Calculated band gap and effective hole mass of crystals that contain tellurium

We calculate the band gap and effective hole mass of 15 crystals that contain tellurium with LDA in VASP, and the table below gives the results. We relax the crystal structures with PBEsol before these calculations.

```
crystal,band gap (eV),hole mass (mₑ)
Zn4TeSe3 (P-43m),0.907,0.18
Zn3TeO6 (R3),1.199,1.85
KNaLi2Te2 (Pccm),2.188,0.52
NaLiTe (P4/nmm),2.210,0.45
Li8TeS3 (Pm-3m),2.332,0.60
ZnCd3Te4 (P3m1),0.584,0.15
ZnTeH4N2 (P2_1),2.113,0.41
AlInCdTe4 (I-4),1.101,0.21
Zn4Te3Se (P-43m),0.937,0.17
Zn3HgTe4 (Cm),0.512,0.13
Al2Ga2CdHgTe8 (C2),1.111,0.22
Mg2ZnPbTe4 (Cm),1.022,0.54
AlGaHgTe4 (I-4),1.036,0.20
ZnBe3Cd2Te3Se3 (P31m),1.203,0.30
AlGaCdTe4 (I-4),1.254,0.24
```

The band gap tends to rise with the effective hole mass: where the effective hole mass is larger, the band gap is mostly larger too. Mg2ZnPbTe4 and AlGaCdTe4 go against this tendency: Mg2ZnPbTe4 has the larger effective hole mass (0.54 mₑ against 0.24 mₑ), yet its band gap is smaller, 1.022 eV against 1.254 eV. The effective hole mass is largest for Zn3TeO6, at 1.85 mₑ, and smallest for Zn3HgTe4, at 0.13 mₑ.